The table lists the effective hole mass, density and effective electron mass of 10 crystals that contain tin, calculated with PBEsol+D3(BJ) in SIESTA 5.4.2.

```
crystal,structure,hole mass (mₑ),density (g/cm³),electron mass (mₑ)
Na4SnO3,Cc,2.0,3.37,1.47
Si5SnN8,Pm,1.6,3.95,0.64
SnS2,Fd-3m,0.7,4.51,0.36
Si2GeSnO8,Pm,1.5,5.58,0.32
SnSiO4,Pmn2_1,1.9,5.84,0.29
MgSnO3,R32,2.0,5.57,0.24
Li2CdSnS4,I-42m,0.5,3.62,0.24
CsLiSnN2,P-4m2,1.4,5.09,0.22
SiGeSn2O8,Pmmm,1.7,6.07,0.19
ZnSnO3,R32,1.6,6.78,0.18
```

Where the density is higher, the effective electron mass is usually smaller. SnSiO4 departs from this trend. Its density is higher than that of CsLiSnN2 (5.84 g/cm³ against 5.09 g/cm³), yet its effective electron mass is larger (0.29 mₑ against 0.22 mₑ).

Separating the 6 crystals that contain oxygen from the rest gives a mean density of 5.54 g/cm³ for this group and 4.29 g/cm³ for the remainder. The highest density in the set belongs to ZnSnO3, at 6.78 g/cm³, while Na4SnO3 has the lowest density, at 3.37 g/cm³.